This section reports calculated change in volume per atom and distance to the site's neighbours for 14 point defects in crystals that contain nickel. All values come from PET-OMat-S calculations carried out in UPET 0.3.1.

| crystal | crystal structure | defect | change in volume (%) | mean distance to neighbours (Å) |
|---|---|---|---|---|
| NiPt | R-3m | Ir-doped, cell of 32 atoms | -0.28 | 2.6459 |
| NiGe | Pnma | 6.25% Fe | -0.21 | 2.5722 |
| Fe2Ni3Pt3 | Pmm2 | 16.7% Pd | -0.21 | 2.6720 |
| Ta2Ni | I4/mcm | 25% Co | -0.18 | 2.5816 |
| CoNiB2 | Amm2 | 25% C | -0.18 | 1.6399 |
| FeNi | P4/mmm | 12.5% Cr | -0.05 | 2.5088 |
| Fe5Ni3 | C222 | 5% Zn, +2% biaxial strain in the (001) plane | 0.32 | 2.5480 |
| Fe3Ni4Pd3Pt2 | P2/m | 12.5% Cu | 0.46 | 2.6568 |
| LuNiSb | half-Heusler | Cu-doped, cell of 24 atoms | 0.67 | 2.7525 |
| NiPd2PtSi4 | Pm | 12.5% Au | 0.98 | 2.7362 |
| In2NiAu | C2/m | 16.7% Pt | 1.55 | 2.8118 |
| AlCo2Ni | I4/mmm | 11.1% Cd | 1.87 | 2.6079 |
| CoNiPd | P3m1 | 11.1% Ag | 2.02 | 2.6765 |
| HfCoNiSi2 | I-4m2 | 20% Au | 2.75 | 2.4332 |

No clear relationship between the distance to the site's neighbours and the change in volume per atom emerges from this table. If the table is divided according to whether the crystals contain cobalt, the 4 that do have a mean change in volume per atom of 1.61 % and the rest 0.30 %.